Band gaps across crystals of space group Cm that contain arsenic

For 13 crystals of space group Cm that contain arsenic, the band gaps were computed at the LDA level with VASP 6.6.1. The table gives the results. All crystals entered the calculations in structures previously relaxed with PBEsol. The mean atomic mass is not a result of the calculations. It follows directly from the formula.

```
crystal       mean atomic mass (u)  band gap (eV)
AlGaIn4As6                    83.8          0.000
Ba4CdSnAs4                   108.0          0.000
Nb3AsP2                       69.3          0.000
AlGaIn3As5                    81.6          0.000
Ga6Sb2As3P                    76.5          0.000
In6Sb2As3P                    99.0          0.000
Al2Ga3InAs6                   69.0          0.378
Al2In6SbAsP6                  70.3          0.432
Al2GaIn2As5                   72.8          0.454
AlIn4As2P3                    72.9          0.468
Al4SbAs2P                     51.3          0.815
GaAlAs2                       61.6          0.926
Al6As5P                       47.3          1.341
```

The 9 crystals that contain aluminium have a mean band gap of 0.535 eV, the others one of 0.000 eV. The band gap and the mean atomic mass tend to move in opposite directions. Where the band gap is larger, the mean atomic mass is mostly lower. AlIn4As2P3 and Nb3AsP2 go against this tendency. AlIn4As2P3 has the larger band gap (0.468 eV against 0.000 eV), yet its mean atomic mass, 72.9 u, is higher than that of Nb3AsP2, 69.3 u. The comparison of Al2GaIn2As5 with Al2Ga3InAs6 gives one more exception. With 0.454 eV, the band gap of Al2GaIn2As5 is larger than the 0.378 eV of Al2Ga3InAs6, but the mean atomic mass of Al2GaIn2As5 is higher, 72.8 u against 69.0 u.